The table below lists the density of states near the Fermi level, surface energy and work function of 11 films with (11-20) faces, all calculated with PBEsol in Quantum ESPRESSO.

| crystal | crystal structure | film | DOS within 0.2 eV of the Fermi level (states/eV per atom) | surface energy (J/m²) | work function (eV) |
|---|---|---|---|---|---|
| Al2PN(11-20) | R-3m | 7.8 Å | 0.27 | 0.9 | 4.686 |
| TaSiC2(11-20) | P3m1 | 9.6 Å | 0.30 | 2.1 | 4.027 |
| In2NiCu2Au(11-20) | P3m1 | 6.6 Å | 0.40 | 1.1 | 4.581 |
| CoAgSi4(11-20) | R-3m | 3.8 Å | 0.59 | 1.3 | 4.801 |
| Nb2PC(11-20) | P6_3/mmc | 8.2 Å | 0.62 | 2.8 | 4.114 |
| NiTe(11-20) | NiAs type | 7.9 Å | 0.65 | 0.7 | 4.632 |
| TiAlMoC(11-20) | P-3m1 | 7.6 Å | 0.68 | 2.8 | 3.706 |
| BaTl2(11-20) | P6_3/mmc | 7.9 Å | 0.96 | 0.6 | 3.388 |
| YZrHCl(11-20) | R3m | 3.5 Å | 1.06 | 1.1 | 3.024 |
| AlCoRh(11-20) | P3m1 | 5.4 Å | 1.25 | 2.2 | 4.537 |
| Y(11-20) | hcp | 7.2 Å | 1.86 | 1.1 | 2.986 |

There is a general tendency for the density of states near the Fermi level to be lower in crystals whose work function is larger. The tendency does not hold for every pair. NiTe(11-20) has the larger work function (4.632 eV against 4.027 eV for TaSiC2(11-20)), yet its density of states near the Fermi level of 0.65 states/eV per atom is higher than that of TaSiC2(11-20), at 0.30 states/eV per atom. In2NiCu2Au(11-20) and AlCoRh(11-20) have nearly the same work function, 4.581 eV and 4.537 eV, but clearly different values of the density of states near the Fermi level, 0.40 states/eV per atom and 1.25 states/eV per atom. The work function is largest for CoAgSi4(11-20), at 4.801 eV, and smallest for Y(11-20), at 2.986 eV.